## Crystals of space group P-6m2 that contain carbon: lattice parameter c, density of states near the Fermi level and density

Calculations with LDA in ABINIT provide the lattice parameter c, density of states near the Fermi level and density of 6 crystals of space group P-6m2 that contain carbon, which are given in the table below. Of the quantities listed, only the mean atomic mass is obtained from the formula rather than from the calculations.

| crystal | c (Å) | mean atomic mass (u) | DOS within 0.2 eV of the Fermi level (states/eV per atom) | density (g/cm³) |
|---|---|---|---|---|
| ZrWC2 | 5.366 | 74.8 | 0.18 | 11.28 |
| ZrHfC2 | 5.153 | 73.4 | 0.14 | 10.02 |
| In2CO | 4.686 | 64.4 | 0.12 | 7.20 |
| ZrMoC2 | 5.350 | 52.8 | 0.20 | 7.97 |
| Ga2CO | 4.348 | 41.9 | 0.08 | 6.19 |
| Sc2CO | 4.424 | 29.5 | 0.09 | 3.68 |

Of the crystals listed, ZrWC2 has the largest lattice parameter c, 5.366 Å, and Ga2CO the smallest, 4.348 Å. A tendency can be seen in the table: a higher density of states near the Fermi level mostly comes with a larger lattice parameter c. ZrMoC2 and ZrWC2 form an exception: with density of states near the Fermi level values of 0.20 states/eV per atom and 0.18 states/eV per atom, the lattice parameter c of ZrMoC2 (5.350 Å) is smaller than that of ZrWC2 (5.366 Å). Of the crystals in the table, 3 contain oxygen. Their mean lattice parameter c is 4.486 Å, and that of the others 5.290 Å.